# Electron affinity, ionisation energy and minimum direct gap computed for a set of films with (110) faces

This table gives computed electron affinity, ionisation energy and minimum direct gap for 11 films with (110) faces. The calculations used LDA as implemented in VASP 6.6.1. All structures had been relaxed with HSE06 before these calculations.

```
crystal,crystal structure,film,electron affinity (eV),ionisation energy (eV),minimum direct gap (eV)
ZrO2(110),P2_1/c,10.9 Å,2.52,6.2,3.740
Sr2MgSb2(110),Cmc2_1,9.2 Å,2.61,3.3,0.735
HfO2(110),P2_1/c,3.6 Å,3.03,6.9,3.946
Ba2Sn3O8(110),C2/m,11.4 Å,3.23,5.2,2.121
MgF2(110),rutile,16.4 Å,3.39,9.2,5.840
Mg3BN3(110),P4/mmm,4.4 Å,3.51,4.5,1.351
Ca2Ge3O8(110),C2/m,15.4 Å,3.98,7.1,3.134
MgZnSe2(110),I-42d,8.2 Å,4.00,6.2,2.192
CuBSe2(110),I-42d,3.7 Å,4.02,5.9,1.860
CdZnS2(110),I-42d,7.9 Å,4.40,6.2,1.833
ZnMoO4(110),P2/c,7.2 Å,5.57,8.2,2.868
```

Crystals with a larger minimum direct gap tend to have a higher ionisation energy. The trend is not strict. An exception appears for ZrO2(110) and ZnMoO4(110). Their minimum direct gaps are 3.740 eV and 2.868 eV, so the minimum direct gap of ZrO2(110) is larger. Their ionisation energies are 6.2 eV and 8.2 eV, so the ionisation energy of ZrO2(110) is lower. The trend likewise fails for Ba2Sn3O8(110) and CdZnS2(110). With 2.121 eV against 1.833 eV, Ba2Sn3O8(110) has the larger minimum direct gap. The ionisation energy of Ba2Sn3O8(110) (5.2 eV) is still lower than that of CdZnS2(110) (6.2 eV).